### Calculated lattice parameter a, density and reflectance at 589 nm of crystals of space group P4mm

Calculations with HSE06, carried out in VASP 6.6.1, gave the lattice parameter a, density and reflectance at 589 nm of 6 crystals of space group P4mm shown in the table.

```
crystal    a (Å)  density (g/cm³)  reflectance at 589 nm (%)
BaTiO3      3.96              6.0                      14.31
AgNbO3      3.92              6.6                      15.41
BaTi2PbO6   3.92              7.0                      15.98
NaNbO3      3.90              4.4                      12.33
LiNbO3      3.89              3.9                      10.98
PbTiO3      3.81              7.5                      15.45
```

With 15.98 %, BaTi2PbO6 showed the highest reflectance at 589 nm of all entries. At the other end, the reflectance at 589 nm of LiNbO3 was 10.98 %. Crystals with a higher reflectance at 589 nm generally had a higher density, although the trend was not strict. For BaTi2PbO6 and PbTiO3, the relation was reversed: BaTi2PbO6 had the higher reflectance at 589 nm (15.98 %, compared with 15.45 %), yet its density (7.0 g/cm³) was lower than that of PbTiO3 (7.5 g/cm³). The mean reflectance at 589 nm was 12.91 % among the 3 crystals that contain niobium and 15.25 % among those that did not.